### Data for crystals of space group P-3m1: net spin moments per atom

The table below lists the net spin moments per atom of 7 crystals of space group P-3m1, as I calculated them with LDA (VWN) in FLEUR. The structures used here were relaxed beforehand with rev-vdW-DF2. The column with the mean atomic mass is taken from the formula, not from the calculations.

| crystal | net moment per atom (μB) | mean atomic mass (u) |
|---|---|---|
| FeCl2 | 1.3 | 42.25 |
| CrTe2 | 0.8 | 102.40 |
| Ga2FeS4 | 0.5 | 46.22 |
| V2Ge2O5 | 0.3 | 36.35 |
| VTeSe | 0.3 | 85.84 |
| ZrVSe2S2 | 0.2 | 60.70 |
| VSn2S6 | 0.1 | 53.41 |

Sorting the crystals by mean atomic mass does not bring their net spin moment per atom into any recognisable order. In this table the largest net spin moment per atom belongs to FeCl2, with 1.3 μB, and the smallest net spin moment per atom to VSn2S6, with 0.1 μB.